Table of layer spacing, band gap and work function for a set of sheets that contain selenium

The table below lists the layer spacing, band gap and work function of 12 sheets that contain selenium, as calculated with PBE+D3(BJ) in GPAW 26.7.0.

```
crystal                            form  layer spacing (Å)  band gap (eV)  work function (eV)
PtSe2                          3 layers              4.897           0.00               4.664
Zr3TaSe8                       2 layers              6.069           0.00               5.078
Hf3Te2Se2S2                    2 layers              6.447           0.00               4.921
NbVSe4                         2 layers              6.043           0.00               4.990
HfTeSe                         5 layers              6.384           0.00               4.862
NbSe2              parallel, Se over Se              6.739           0.00               5.548
ZrSe3                          2 layers              9.263           0.00               5.140
GeSe2                          3 layers              5.976           0.00               5.534
Hf3TaSe7S                      2 layers              6.076           0.00               4.985
ZrHf2TaSe8                     2 layers              6.096           0.00               5.032
TaSe2        parallel, Se over a hollow              6.294           0.00               5.394
ReSeS                          4 layers              6.331           0.00               4.210
```

Among all entries, the layer spacing is largest for ZrSe3, with 9.263 Å, and smallest for PtSe2, with 4.897 Å. The values of layer spacing and work function do not appear to be related in any systematic way here. For TaSe2 and ReSeS, the layer spacings agree closely, at 6.294 Å and 6.331 Å, whereas the work functions, 5.394 eV and 4.210 eV, are clearly distinct.